# Band gaps for a set of crystals that contain carbon

Calculations with LDA in VASP gave the band gaps of the 8 crystals that contain carbon in this table. The formula alone fixes the mean atomic mass, so it is not a result of the calculations.

| crystal | structure | mean atomic mass (u) | band gap (eV) |
|---|---|---|---|
| SiC | P3m1 | 20.05 | 2.33 |
| BeC2 | I4/mmm | 11.01 | 1.97 |
| SiC | P6_3mc | 20.05 | 1.96 |
| SiC | I-4m2 | 20.05 | 1.23 |
| SnC2 | I4/mmm | 47.58 | 0.23 |
| Si7C | Pm | 26.08 | 0.00 |
| La3SnC | Pm-3m | 109.49 | 0.00 |
| YNi2B2C | I4/mmm | 39.99 | 0.00 |

As a tendency, the mean atomic mass is lower where the band gap is larger. An exception: SnC2 has a larger band gap than Si7C (0.23 eV against 0.00 eV), and still its mean atomic mass of 47.58 u is higher than that of Si7C, 26.08 u.